## Table of Poisson's ratio and bulk modulus for crystals of space group Cm

This table covers 12 crystals of space group Cm. For each crystal it gives Poisson's ratio and bulk modulus, as calculated with PBEsol in the unnamed code.

```
crystal        Poisson's ratio  bulk modulus (GPa)
ZnCd3HgSe5               0.356               53.76
Hg4SeS3                  0.379               56.89
CdHgS2                   0.374               60.80
Zn3Ga3Sb2AsS3            0.271               62.37
ZnCdHg4S6                0.370               62.64
Si2Sn                    0.244               69.88
Ga3InP4                  0.259               78.58
Zr4SiGe7                 0.222              121.49
Zr3HfSi8                 0.200              136.29
Nb2As3P                  0.220              143.33
Sc3AlGaInN6              0.247              210.64
W2PN3                    0.270              299.37
```

The bulk modulus and the Poisson's ratio tend to move in opposite directions in this table. One exception is W2PN3. Its bulk modulus of 299.37 GPa exceeds the 121.49 GPa of Zr4SiGe7. Its Poisson's ratio, 0.270, is nevertheless higher than the 0.222 of Zr4SiGe7.

The tendency also fails for CdHgS2 and ZnCd3HgSe5. CdHgS2 has the higher bulk modulus, with 60.80 GPa compared with 53.76 GPa. Its Poisson's ratio of 0.374 is nonetheless higher than the value of 0.356 for ZnCd3HgSe5. Averaged over the 4 crystals that contain mercury, the bulk modulus is 58.52 GPa. Averaged over the others, it is 140.24 GPa. Compare Zn3Ga3Sb2AsS3 and ZnCdHg4S6. Their bulk modulus is almost equal: 62.37 GPa and 62.64 GPa. Their Poisson's ratio is not: 0.271 and 0.370.

Whether these crystals can all be made is not shown by such calculations. Some are purely hypothetical.